This table collects calculated mean nearest-neighbour distance, density, product of resistivity and mean free path and Drude plasma energy for 6 crystals that contain vanadium. The method throughout is LDA, and the program is VASP 6.6.1.

```json
[
  {"crystal": "TiVC2", "structure": "R-3m", "mean nearest-neighbour distance (Å)": 2.07, "density (g/cm³)": 5.61, "resistivity × mean free path (×10⁻¹⁶ Ω m²)": 10.54, "Drude plasma energy (eV)": 4.75},
  {"crystal": "VB2", "structure": "P6/mmm", "mean nearest-neighbour distance (Å)": 1.90, "density (g/cm³)": 5.33, "resistivity × mean free path (×10⁻¹⁶ Ω m²)": 6.99, "Drude plasma energy (eV)": 6.22},
  {"crystal": "VW3", "structure": "Fm-3m", "mean nearest-neighbour distance (Å)": 2.67, "density (g/cm³)": 17.02, "resistivity × mean free path (×10⁻¹⁶ Ω m²)": 8.05, "Drude plasma energy (eV)": 7.47},
  {"crystal": "VW", "structure": "Cmmm", "mean nearest-neighbour distance (Å)": 2.60, "density (g/cm³)": 13.88, "resistivity × mean free path (×10⁻¹⁶ Ω m²)": 5.84, "Drude plasma energy (eV)": 7.60},
  {"crystal": "VCr", "structure": "CsCl type", "mean nearest-neighbour distance (Å)": 2.47, "density (g/cm³)": 7.38, "resistivity × mean free path (×10⁻¹⁶ Ω m²)": 5.44, "Drude plasma energy (eV)": 7.79},
  {"crystal": "NbV", "structure": "CsCl type", "mean nearest-neighbour distance (Å)": 2.69, "density (g/cm³)": 7.94, "resistivity × mean free path (×10⁻¹⁶ Ω m²)": 3.49, "Drude plasma energy (eV)": 8.72}
]
```

The Drude plasma energy ranges from 4.75 eV for TiVC2 to 8.72 eV for NbV. As a rule, crystals with a higher Drude plasma energy have a smaller product of resistivity and mean free path, though the tendency is not strict. VW3 and VB2 show an exception. The Drude plasma energy is higher for VW3 (7.47 eV, against 6.22 eV for VB2), yet the product of resistivity and mean free path of VW3 is larger: 8.05 ×10⁻¹⁶ Ω m² against 6.99 ×10⁻¹⁶ Ω m².